Here are calculated minimum direct gap, effective electron mass and volume per atom for 9 crystals of three elements. The calculations were done with PBE in SIESTA. The mean atomic mass column comes from the chemical formula alone.

\begin{tabular}{lrrrr}
\hline
crystal & mean atomic mass (u) & minimum direct gap (eV) & electron mass (mₑ) & volume per atom (Å³) \\
\hline
GeSn3O8 (P2) & 46.40 & 0.539 & 0.13 & 11.9 \\
Mg5Te4Se (I-4) & 71.09 & 2.319 & 0.17 & 33.5 \\
KInTe2 (I4/mcm) & 102.28 & 1.074 & 0.28 & 35.7 \\
K4I2O (I4/mmm) & 60.88 & 1.307 & 0.33 & 36.0 \\
K2ZnO2 (Immm) & 35.11 & 0.647 & 0.39 & 18.2 \\
YAl4N5 (R-3m) & 26.69 & 1.352 & 0.49 & 9.8 \\
SrMgF4 (R-3m) & 31.32 & 6.032 & 0.50 & 13.7 \\
ScBN2 (P-4m2) & 20.95 & 0.688 & 0.67 & 9.9 \\
ScNbO4 (Cmmm) & 33.64 & 2.078 & 0.86 & 12.1 \\
\hline
\end{tabular}

- Sorting by mean atomic mass puts the crystals roughly, but not exactly, in order of rising volume per atom.
- One case against the trend: for GeSn3O8 the mean atomic mass is 46.40 u and the volume per atom is 11.9 Å³, for SrMgF4 the mean atomic mass is 31.32 u and the volume per atom is 13.7 Å³. The higher mean atomic mass here comes with the smaller volume per atom.
- Of all entries, K4I2O has the largest volume per atom, at 36.0 Å³, and YAl4N5 has the smallest, at 9.8 Å³.